**Crystals that contain oxygen: calculated net spin moments per atom**

Calculations with PBE in FLEUR provide the net spin moments per atom of the 11 crystals that contain oxygen compiled below. Structural relaxation preceded the calculations and was carried out with PBEsol. The mean atomic mass follows from the formula alone and was not calculated.

| crystal | net moment per atom (μB) | mean atomic mass (u) |
|---|---|---|
| MgMnO3 (I4/mcm) | 0.000 | 25.4 |
| SrMnO3 (I4/mcm) | 0.000 | 38.1 |
| NiSb2O6 (P-31m) | 0.222 | 44.2 |
| Fe2TeO (R-3m) | 1.542 | 63.8 |
| Li2CoNiO4 (I-4m2) | 0.117 | 24.4 |
| DyAlO3 (R-3c) | 1.000 | 47.5 |
| NbVO4 (Pmn2_1) | 0.310 | 34.6 |
| VGeO4 (Cmmm) | 0.162 | 31.3 |
| V2O3 (R-3c) | 0.440 | 30.0 |
| DyZnPO (R-3m) | 1.239 | 68.7 |
| Sr2TiMnO6 (P4/mmm) | 0.300 | 37.4 |

For the 3 crystals that contain manganese, the net spin moment per atom averages 0.100 μB. The other crystals average 0.629 μB. In most cases, the mean atomic mass is higher where the net spin moment per atom is larger. V2O3 and SrMnO3 run counter to this trend. The net spin moment per atom is 0.440 μB for V2O3 and 0.000 μB for SrMnO3, whereas the mean atomic mass is 30.0 u and 38.1 u, so that the mean atomic mass of V2O3 is lower despite its larger net spin moment per atom.